**Maximum atomic spin moment and gap between filled and empty levels: results for point defects in crystals that contain sulfur**

For 8 point defects in crystals that contain sulfur, maximum atomic spin moment and gap between filled and empty levels were calculated with r2SCAN+D3(BJ) using VASP 6.6.1. The results are listed below. Geometries come from an earlier relaxation with r2SCAN.

```
crystal,crystal structure,defect,max. spin moment of an atom (μB),gap between filled and empty levels (eV)
MgBe4Se4S,Imm2,"Sb-doped, cell of 50 atoms",0.29,0.919
Hg3S2Cl2,I2_13,"As-doped, cell of 28 atoms",0.31,0.752
Ag3AsS3,R3c,25% Si,0.24,0.612
CdSbS2Br,C2/m,25% Se,0.51,0.558
GeCS4,I-4,"Sb-doped, cell of 30 atoms",0.14,0.474
ZnAl2S4,I-4,10% Ge,0.19,0.455
Li3SbS3,R-3,"Mg-doped, cell of 28 atoms",0.15,0.103
Mg3SeS2,P3m1,"P-doped, cell of 24 atoms",0.32,0.000
```

The data show no consistent pattern between maximum atomic spin moment and gap between filled and empty levels. At the top of the maximum atomic spin moment range is CdSbS2Br with 25% Se with 0.51 μB. At the bottom is Sb-doped GeCS4 with 0.14 μB.